Mean nearest-neighbour distance, ionisation energy and band gap of films that contain arsenic

The table lists the mean nearest-neighbour distance, ionisation energy and band gap of 8 films that contain arsenic, calculated with PBEsol in the unnamed plane-wave code.

<table>
<tr><th>crystal</th><th>crystal structure</th><th>film</th><th>mean nearest-neighbour distance (Å)</th><th>ionisation energy (eV)</th><th>band gap (eV)</th></tr>
<tr><td>In2BAs3(100)</td><td>Imm2</td><td>5.9 Å</td><td>2.26</td><td>4.84</td><td>0.3</td></tr>
<tr><td>AlGa4As4P(010)</td><td>Cm</td><td>4.0 Å</td><td>2.36</td><td>5.38</td><td>1.6</td></tr>
<tr><td>GaAs(11-20)</td><td>wurtzite</td><td>12.0 Å</td><td>2.43</td><td>5.03</td><td>1.1</td></tr>
<tr><td>AlGaInAs3(10-10)</td><td>P6_3mc</td><td>3.5 Å</td><td>2.44</td><td>5.14</td><td>1.5</td></tr>
<tr><td>Al2GaInSbAs3(010)</td><td>Cm</td><td>8.3 Å</td><td>2.49</td><td>5.05</td><td>0.9</td></tr>
<tr><td>ZnSnSbAs(11-20)</td><td>R3m</td><td>10.6 Å</td><td>2.55</td><td>4.85</td><td>0.4</td></tr>
<tr><td>InAs(110)</td><td>–</td><td>9 Å, As at the surface</td><td>2.62</td><td>4.92</td><td>0.8</td></tr>
<tr><td>SrZnCdAs2(11-20)</td><td>P3m1</td><td>4.3 Å</td><td>2.63</td><td>4.34</td><td>1.1</td></tr>
</table>

With 5.38 eV, AlGa4As4P(010) shows the highest ionisation energy of the crystals listed, whereas SrZnCdAs2(11-20) shows the lowest ionisation energy, 4.34 eV. For the majority of entries, a higher ionisation energy is accompanied by a larger band gap. InAs(110) and SrZnCdAs2(11-20) run counter to this trend. The ionisation energy is 4.92 eV for InAs(110) and 4.34 eV for SrZnCdAs2(11-20), whereas the band gap is 0.8 eV and 1.1 eV, so that the band gap of InAs(110) is smaller despite its higher ionisation energy. Averaged over the 4 crystals that contain gallium, the ionisation energy is 5.15 eV. For the remaining crystals, the mean is 4.74 eV.